## Computed values of mean nearest-neighbour distance, minimum direct gap and density for crystals that contain bromine

For 9 crystals that contain bromine, the mean nearest-neighbour distance, minimum direct gap and density were calculated with r2SCAN, using GPAW 26.7.0. The results are given in the table below.

| crystal | mean nearest-neighbour distance (Å) | minimum direct gap (eV) | density (g/cm³) |
|---|---|---|---|
| InBr (Cmcm) | 2.98 | 1.57 | 5.0 |
| Na3YBr6 (Fm-3m) | 3.00 | 3.83 | 3.1 |
| NaAuBr2 (R-3m) | 2.92 | 1.44 | 6.2 |
| TlBr (zinc blende) | 3.21 | 3.32 | 4.6 |
| Cs3MgBr5 (I4/mcm) | 3.02 | 4.59 | 3.7 |
| SrBr2 (fluorite) | 3.21 | 5.01 | 4.0 |
| Cs3Br2F (P-6m2) | 3.41 | 4.75 | 3.9 |
| Rb2PdBr6 (Fm-3m) | 2.76 | 0.72 | 4.4 |
| CuBr (zinc blende) | 2.45 | 0.87 | 5.2 |

The minimum direct gap is largest for SrBr2, at 5.01 eV, and smallest for Rb2PdBr6, at 0.72 eV. Crystals with a larger mean nearest-neighbour distance tend to have a larger minimum direct gap as well. The tendency does not hold for every pair. For TlBr, the mean nearest-neighbour distance is larger than for Cs3MgBr5 (3.21 Å and 3.02 Å), but the minimum direct gap is smaller (3.32 eV and 4.59 eV). Although the mean nearest-neighbour distance of InBr (2.98 Å) is close to that of Na3YBr6 (3.00 Å), their minimum direct gap differs clearly: 1.57 eV against 3.83 eV.